Crystals that contain antimony: computed density of states near the Fermi level and mean nearest-neighbour distance

This memo covers 9 crystals that contain antimony. For each one the table gives density of states near the Fermi level and mean nearest-neighbour distance, as calculated with r2SCAN in VASP 6.6.1.

| crystal | structure | DOS within 0.2 eV of the Fermi level (states/eV per atom) | mean nearest-neighbour distance (Å) |
|---|---|---|---|
| BSi2Sb | I-42d | 0.043 | 2.1890 |
| AlIn2SbN2 | Imm2 | 0.171 | 2.1671 |
| InPtRuSb | Cm | 0.413 | 2.6904 |
| NiSb | NiAs type | 0.451 | 2.5847 |
| CaSn2Sb2 | P-3m1 | 0.511 | 3.0819 |
| AlB3Sb2N2 | P3m1 | 0.177 | 1.8263 |
| CuSbTe2 | R3m | 0.392 | 2.6750 |
| AuSb4 | I4_1/a | 0.503 | 2.7087 |
| CdSb | rock salt | 0.535 | 2.9901 |

The mean nearest-neighbour distance is largest for CaSn2Sb2, at 3.0819 Å, and smallest for AlB3Sb2N2, at 1.8263 Å. Sorting by mean nearest-neighbour distance mostly sorts by density of states near the Fermi level as well: crystals with a larger mean nearest-neighbour distance generally show a higher density of states near the Fermi level. Compare BSi2Sb with AlB3Sb2N2: BSi2Sb has the larger mean nearest-neighbour distance, 2.1890 Å against 1.8263 Å, and still its density of states near the Fermi level is lower, 0.043 states/eV per atom against 0.177 states/eV per atom. Whether all of these crystals can be made is not something these calculations reveal, and some of them have only been described on paper.